For 8 crystals that contain copper, the table gives density and mean nearest-neighbour distance. The values come from AM05 calculations that I run in SIESTA. I include the mean atomic mass for comparison, but it comes straight from the formula, not from the calculations.

| crystal | density (g/cm³) | mean nearest-neighbour distance (Å) | mean atomic mass (u) |
|---|---|---|---|
| Cu2ZnSnS4 (P-42m) | 4.59 | 2.318 | 55 |
| In2CuAgSe4 (I-4) | 5.60 | 2.512 | 90 |
| YScCu2 (P4/mmm) | 5.95 | 2.870 | 65 |
| ZnCdCu2O4 (Pm) | 6.10 | 1.978 | 46 |
| CdCu3O4 (P3m1) | 6.20 | 1.962 | 46 |
| Ti2CuRu (P4mm) | 7.66 | 2.563 | 65 |
| CuH (rock salt) | 7.71 | 1.909 | 32 |
| CuPd (CsCl type) | 10.93 | 2.560 | 85 |

I see no clear relation between the mean atomic mass and the density in this table. Of all the crystals here, CuPd comes out with the highest density (10.93 g/cm³), while Cu2ZnSnS4 has the lowest (4.59 g/cm³).